VASP 6.6.1 calculations at the PBE level were carried out for 16 bismuth-doped crystals, and the resulting change in volume per atom, distance to the site's neighbours and density of states near the Fermi level are tabulated below.

| crystal | crystal structure | defect | change in volume (%) | mean distance to neighbours (Å) | DOS within 0.4 eV of the Fermi level (states/eV per atom) |
|---|---|---|---|---|---|
| Ir3RuO8 | Cmmm | Bi-doped, cell of 24 atoms | 5.0 | 2.19 | 0.527 |
| ZrTi2N3 | Immm | Bi-doped, cell of 30 atoms | 4.6 | 2.37 | 0.402 |
| SnGeSiC | R3m | Bi-doped, cell of 32 atoms | 3.8 | 2.63 | 0.205 |
| Zr4Pt3RuSi4 | Pm | Bi-doped, cell of 24 atoms | 3.7 | 2.86 | 0.480 |
| Mn2As | P4/nmm | Bi-doped, cell of 24 atoms | 3.6 | 2.74 | 0.715 |
| ZrHfTiN3 | P3m1 | Bi-doped, cell of 24 atoms | 3.5 | 2.41 | 0.356 |
| HfTiBN | R3m | Bi-doped, cell of 28 atoms | 3.4 | 2.50 | 0.319 |
| Ba2TaSnO6 | P4/mmm | Bi-doped, cell of 40 atoms | 3.4 | 2.31 | 0.055 |
| HfN | rock salt | Bi-doped, cell of 32 atoms | 2.8 | 2.38 | 0.302 |
| Si4GeSn3 | P-43m | Bi-doped, cell of 32 atoms | 2.7 | 2.77 | 0.122 |
| Si2GeC | P3m1 | Bi-doped, cell of 36 atoms | 2.3 | 2.57 | 0.265 |
| MgCu4Sn | F-43m | Bi-doped, cell of 24 atoms | 1.7 | 3.03 | 0.204 |
| Hf3Sb | P6_3/mmc | Bi-doped, cell of 24 atoms | 0.8 | 3.17 | 1.006 |
| SnP | P-3m1 | Bi-doped, cell of 36 atoms | 0.8 | 2.77 | 0.244 |
| CaZn2Sb2 | P-3m1 | Bi-doped, cell of 30 atoms | 0.8 | 3.21 | 0.156 |
| AuSb2 | Pa-3 | Bi-doped, cell of 24 atoms | 0.7 | 2.92 | 0.431 |

The largest distance to the site's neighbours in the table is found for Bi-doped CaZn2Sb2 (3.21 Å), the smallest for Bi-doped Ir3RuO8 (2.19 Å). Where the distance to the site's neighbours is larger, the change in volume per atom is, as a rule, smaller. Against this trend, the change in volume per atom of Bi-doped Zr4Pt3RuSi4 (3.7 %) is larger than that of Bi-doped HfN (2.8 %), even though the distance to the site's neighbours of Bi-doped Zr4Pt3RuSi4 (2.86 Å) is larger than that of Bi-doped HfN (2.38 Å).